Values of change in volume per atom, distance to the site's neighbours and maximum gap near the Fermi level calculated for point defects in crystals that contain oxygen

The table lists the calculated change in volume per atom, distance to the site's neighbours and maximum gap near the Fermi level of 9 point defects in crystals that contain oxygen. All values were obtained with PBEsol in the unnamed code.

| crystal | crystal structure | defect | change in volume (%) | mean distance to neighbours (Å) | max. gap near the Fermi level (eV) |
|---|---|---|---|---|---|
| ZrO2 | Pca2_1 | 25% Nb | −1.737 | 2.1059 | 3.0 |
| MgZn2O3 | I-4m2 | Al-doped, −2.4% biaxial strain in the (001) plane, cell of 30 atoms | −0.117 | 1.7907 | 1.3 |
| WO3 | P-42_1m | 4.17% F | −0.101 | 1.9907 | 0.7 |
| YVO4 | I4_1/a | Hf-doped, cell of 24 atoms | 2.674 | 1.9631 | 2.6 |
| Al2Ga2GeO8 | C2/m | F-doped, cell of 26 atoms | 2.740 | 2.1284 | 2.5 |
| CaTiGeO5 | C2/c | S-doped, cell of 32 atoms | 3.214 | 2.1078 | 2.5 |
| Ta2O5 | Pmmn | 25% Y | 3.787 | 2.2086 | 1.7 |
| YTaO4 | P2/c | 3.12% Se | 4.667 | 2.4590 | 3.1 |
| ZnO | zinc blende | 12.5% Pb | 8.014 | 2.2460 | 0.7 |

For the crystals in the table, the maximum gap near the Fermi level gives no clear indication of the distance to the site's neighbours.